Crystals that contain caesium, computed band gap and mean nearest-neighbour distance

Calculations with PBEsol+D3 in SIESTA were carried out for 9 crystals that contain caesium. The table gives the resulting band gap and mean nearest-neighbour distance.

| crystal | structure | band gap (eV) | mean nearest-neighbour distance (Å) |
|---|---|---|---|
| CsO | P-62m | 1.89 | 2.19 |
| CsNaGeBr6 | F-43m | 0.00 | 2.70 |
| CsKS3 | Cmc2_1 | 1.28 | 2.57 |
| CsPb2Br5 | I4/mcm | 2.89 | 3.07 |
| CsPb2I5 | I4/mcm | 1.86 | 3.28 |
| CsKNa2Se2 | P-4m2 | 1.60 | 3.21 |
| Cs2SnI6 | Fm-3m | 0.00 | 3.14 |
| CsK3Na4Se4 | P-43m | 1.88 | 3.14 |
| CsKAgSbCl6 | F-43m | 1.07 | 2.81 |

The table does not suggest any clear connection between the band gap and the mean nearest-neighbour distance. For CsO and CsPb2I5 the band gap is 1.89 eV and 1.86 eV, nearly equal, whereas the mean nearest-neighbour distance is clearly different, 2.19 Å and 3.28 Å. Measured band gaps are generally larger than those obtained with PBEsol+D3.